For 10 sulfur-doped crystals that contain selenium, the table gives the substitution energy and gap between filled and empty levels as we calculate them with r2SCAN, using VASP.

| crystal | crystal structure | defect | substitution energy (eV) | gap between filled and empty levels (eV) |
|---|---|---|---|---|
| Al3CuAs2Se2 | P-4m2 | S-doped, cell of 32 atoms | 0.627 | 0.000 |
| Hg4Te3Se | P-43m | S-doped, cell of 32 atoms | 0.203 | 0.000 |
| HgSe | zinc blende | S-doped, cell of 54 atoms | 0.123 | 0.000 |
| CdSe | rock salt | S-doped, cell of 54 atoms | -0.079 | 0.019 |
| CdCuAgSnSe4 | I-4 | S-doped, cell of 40 atoms | -0.099 | 0.034 |
| PbSe2 | I4/mcm | S-doped, cell of 24 atoms | 0.057 | 0.053 |
| InCuSe2 | I-42d | S-doped, cell of 32 atoms | -0.141 | 0.066 |
| Cu3PSe4 | Pmn2_1 | S-doped, cell of 32 atoms | -0.249 | 0.401 |
| Cd3TeSe2 | P3m1 | S-doped, cell of 54 atoms | 0.014 | 0.536 |
| MgSe | rock salt | S-doped, cell of 54 atoms | -0.349 | 2.459 |

The substitution energy is highest for S-doped Al3CuAs2Se2, at 0.627 eV, and lowest for S-doped MgSe, at -0.349 eV. We see substitution energy and gap between filled and empty levels move in opposite directions in most rows: a crystal with a higher substitution energy usually has a smaller gap between filled and empty levels. S-doped PbSe2 and S-doped CdSe go against this tendency: S-doped PbSe2 has the higher substitution energy (0.057 eV against -0.079 eV), yet its gap between filled and empty levels is larger, 0.053 eV against 0.019 eV.